PBEsol calculations in VASP 6.6.1 supply the density, Grüneisen parameter, heat capacity at 300 K and linear thermal expansion coefficient at 300 K for the 7 crystals that contain rhodium of this table.

```
crystal   structure  density (g/cm³)  Grüneisen parameter at 300 K  isobaric heat capacity at 300 K (J/(K·mol of atoms))  linear thermal expansion at 300 K (×10⁻⁶/K)
RhO2         rutile              7.3                         1.008                                                    18                                         3.67
ScRh3B        Pm-3m              9.0                         1.864                                                    22                                         7.54
LaRh2Si2     I4/mmm              7.8                         1.583                                                    23                                         8.27
PdRh         P4/mmm             12.4                         2.308                                                    25                                         9.12
BaRh2P2      I4/mmm              7.0                         1.529                                                    23                                        10.91
Al2CuRh      P4/mmm              7.0                         2.134                                                    23                                        12.43
Li2AlRh       F-43m              4.6                         1.319                                                    21                                        13.45
```

In most cases, a crystal with a higher density has a smaller linear thermal expansion coefficient at 300 K. One exception is PdRh. It has a higher density than RhO2, 12.4 g/cm³ against 7.3 g/cm³, but a larger linear thermal expansion coefficient at 300 K, 9.12 ×10⁻⁶/K against 3.67 ×10⁻⁶/K. At 12.4 g/cm³, the density of PdRh is the highest in the table. That of Li2AlRh, at 4.6 g/cm³, is the lowest.